# Point defects in crystals that contain thorium and their outward shift of the neighbours, defect formation energy and maximum shift of a host atom

The following table gives outward shift of the neighbours, defect formation energy and maximum shift of a host atom for 13 point defects in crystals that contain thorium. Each value is a calculated one. The method is MACE-MPA-0, and the program is MACE 0.3.16.

```
crystal     crystal structure                                                                               defect  mean outward shift of neighbours (Å)  defect formation energy (eV)  max. shift of a host atom (Å)
ThHf2O6                 P-31m                                                          O vacancy, cell of 26 atoms                                  0.09                           6.9                           0.12
Th2Ni17              P6_3/mmc                                          Th vacancy (18-fold site), cell of 37 atoms                                 -0.01                           5.7                           0.03
ThSbSe                 P4/nmm                                                         Se vacancy, cell of 23 atoms                                  0.05                           4.2                           0.08
Th2Co17                  R-3m                                                         Th vacancy, cell of 37 atoms                                 -0.03                           4.1                           0.09
ThIrSi3                  I4mm           Si-on-Ir antisite, −2% biaxial strain in the (001) plane, cell of 25 atoms                                  0.00                           3.9                           0.16
ThRhSi3                  I4mm                                                  Si-on-Rh antisite, cell of 25 atoms                                  0.06                           3.5                           0.10
ThSc3As4                Pm-3m                                 As vacancy (next to 4 Sc and 2 Th), cell of 31 atoms                                  0.06                           3.2                           0.14
ThCoSi3                  I4mm                                                         Co vacancy, cell of 24 atoms                                 -0.11                           2.8                           0.13
ThLaPt4Si4               Cmmm                                           Si vacancy (site 2 of 2), cell of 29 atoms                                  0.00                           1.9                           0.08
ThAl8Fe4               I4/mmm                                          Al vacancy (14-fold site), cell of 25 atoms                                 -0.01                           1.9                           0.26
ThPd3                P6_3/mmc                                           Pd vacancy (site 1 of 2), cell of 31 atoms                                 -0.02                           1.8                           0.13
Th2AlH4                I4/mcm                                                         Al vacancy, cell of 41 atoms                                 -0.10                           1.4                           0.24
ThZn4                  I4/mmm  Zn vacancy (5-fold site), −1.5% biaxial strain in the (001) plane, cell of 24 atoms                                 -0.24                           0.8                           0.29
```

In this table, the defect formation energy of the O vacancy in ThHf2O6 is the highest, at 6.9 eV. That of the Zn vacancy in ThZn4 is the lowest, at 0.8 eV. The defect formation energy tends to fall as the maximum shift of a host atom rises. When the maximum shift of a host atom is larger, the defect formation energy is mostly lower. The Si-on-Ir antisite in ThIrSi3 and the Si vacancy in ThLaPt4Si4 go against this trend. The Si-on-Ir antisite in ThIrSi3 has the larger maximum shift of a host atom of the two, 0.16 Å against 0.08 Å. Yet its defect formation energy is higher: 3.9 eV against 1.9 eV.

Only neutral defects are considered. The energies are for atoms exchanged with the pure elements.